The following table reports calculated ionisation energy, electron affinity and minimum direct gap for 6 films with (110) faces, obtained with PBE+D3(BJ) in VASP.

\begin{tabular}{lrrrrr}
\hline
crystal & crystal structure & film & ionisation energy (eV) & electron affinity (eV) & minimum direct gap (eV) \\
\hline
ZnS(110) & zinc blende & 9.5 Å & 6.016 & 3.6 & 2.42 \\
AlN(110) & rock salt & 5.7 Å & 4.552 & 3.8 & 0.76 \\
GaAs(110) & zinc blende & 10.1 Å & 4.872 & 4.1 & 1.02 \\
ZnTe(110) & zinc blende & 10.9 Å & 5.122 & 3.4 & 1.71 \\
LiCl(110) & rock salt & 14.3 Å & 6.688 & 1.5 & 5.16 \\
AlSb(110) & zinc blende & 19.5 Å & 4.792 & 4.2 & 1.24 \\
\hline
\end{tabular}

A larger minimum direct gap is, for most of the crystals, accompanied by a higher ionisation energy. For AlSb(110) and GaAs(110) the trend is reversed: AlSb(110) has the larger minimum direct gap of the two (1.24 eV against 1.02 eV), while its ionisation energy is lower (4.792 eV against 4.872 eV). Among the crystals considered, LiCl(110) has the highest ionisation energy (6.688 eV), whereas AlN(110) has the lowest ionisation energy (4.552 eV).